## Crystals of space group I4/mmm: calculated mean nearest-neighbour distance and density

We calculated the mean nearest-neighbour distance and density of 7 crystals of space group I4/mmm with SevenNet-l3i5, using SevenNet 0.13.0, and collect the results in the table below. The mean atomic mass is included for reference and is fixed by the formula, independent of the calculations.

| crystal | mean nearest-neighbour distance (Å) | density (g/cm³) | mean atomic mass (u) |
|---|---|---|---|
| Pb4SeS3 | 3.00 | 7.5 | 125.5 |
| WMo2 | 2.74 | 13.0 | 125.2 |
| Bi2SeO2 | 2.54 | 9.2 | 105.8 |
| AlSn2 | 3.09 | 6.0 | 88.1 |
| ZrHf2O6 | 2.20 | 9.1 | 60.5 |
| Y2CuO4 | 2.12 | 5.7 | 43.6 |
| Mg2SiO4 | 1.82 | 3.6 | 20.1 |

In general, the mean atomic mass increases with the mean nearest-neighbour distance, so that a larger mean nearest-neighbour distance mostly goes along with a higher mean atomic mass. Comparing AlSn2 and WMo2 shows a deviation from this behaviour, since AlSn2 combines a larger mean nearest-neighbour distance (3.09 Å against 2.74 Å) with a mean atomic mass that is lower (88.1 u against 125.2 u). The mean nearest-neighbour distance ranges from 1.82 Å for Mg2SiO4 to 3.09 Å for AlSn2.